## Values of change in volume per atom and distance to the site's neighbours in point defects in crystals that contain sodium

For 9 point defects in crystals that contain sodium, the change in volume per atom and distance to the site's neighbours given below were calculated with LDA using GPAW 26.7.0.

```
crystal     crystal structure                      defect  change in volume (%)  mean distance to neighbours (Å)
NaLaMg4Bi4               P2/m                      25% Te                 -1.11                           3.0834
Na2SiO3                Cmc2_1  Cl-doped, cell of 36 atoms                  6.80                           2.2659
NaLi3S2                 Fd-3m  Zn-doped, cell of 24 atoms                 -0.09                           2.6527
Na2LiF4                spinel                      25% In                  0.27                           2.0669
NaSn5                 P-42_1m                      10% Cd                 -3.00                           2.8550
NaBiF4                   R-3m  Zn-doped, cell of 24 atoms                 -5.78                           2.2525
NaGe3P3                Pmc2_1  Li-doped, cell of 28 atoms                 -2.56                           2.8541
NaCu4S4                 P-3m1                      25% Cl                  8.15                           2.5683
KNaH2                  P4/mmm                      25% Sr                 -1.13                           2.4498
```

Across the table, the distance to the site's neighbours and the change in volume per atom vary without a recognizable connection. Although their distance to the site's neighbours is almost equal (2.2659 Å for Cl-doped Na2SiO3, 2.2525 Å for Zn-doped NaBiF4), the two crystals differ markedly in change in volume per atom, with 6.80 % and -5.78 %. Among the crystals listed, NaCu4S4 with 25% Cl has the largest change in volume per atom, at 8.15 %, and Zn-doped NaBiF4 the smallest change in volume per atom, at -5.78 %.